### Crystals of space group P-62m: computed minimum optical phonon frequency, elastic constant C44, elastic constant C12 and volume per atom

This memo covers 16 crystals of space group P-62m. For each one the table gives minimum optical phonon frequency, elastic constant C44, elastic constant C12 and volume per atom, as calculated with MACE-MPA-0 in MACE 0.3.16.

```
crystal	min. optical phonon at Γ (cm⁻¹)	C44 (GPa)	C12 (GPa)	volume per atom (Å³)
VFeB	136	159	129	9.229
TiNbGe	125	123	121	16.261
HfMnB	118	141	159	12.030
HfCoB	109	133	127	11.744
HfFeB	108	142	116	11.761
CoMoSi	108	173	159	12.374
NbPdSi	95	129	136	14.997
TiTaGe	93	127	140	16.104
NbGaP	91	22	192	15.661
Ni6Sn2P	89	34	145	13.355
VGaP	88	11	114	14.226
Ti3Ir3Si2Ge	77	96	132	14.923
Sc6VTe2	77	44	47	22.452
Hf3P2S3	75	5	93	18.954
ThZnIr	66	44	80	20.497
PdWGe	58	113	202	14.980
```

The highest minimum optical phonon frequency in the table belongs to VFeB, at 136 cm⁻¹, and the lowest to PdWGe, at 58 cm⁻¹. Sorting by elastic constant C44 mostly sorts by minimum optical phonon frequency as well: crystals with a higher elastic constant C44 generally show a higher minimum optical phonon frequency. Compare PdWGe with NbGaP: PdWGe has the higher elastic constant C44, 113 GPa against 22 GPa, and still its minimum optical phonon frequency is lower, 58 cm⁻¹ against 91 cm⁻¹. Averaged over the 4 crystals that contain boron, the minimum optical phonon frequency is 118 cm⁻¹. The others average 87 cm⁻¹.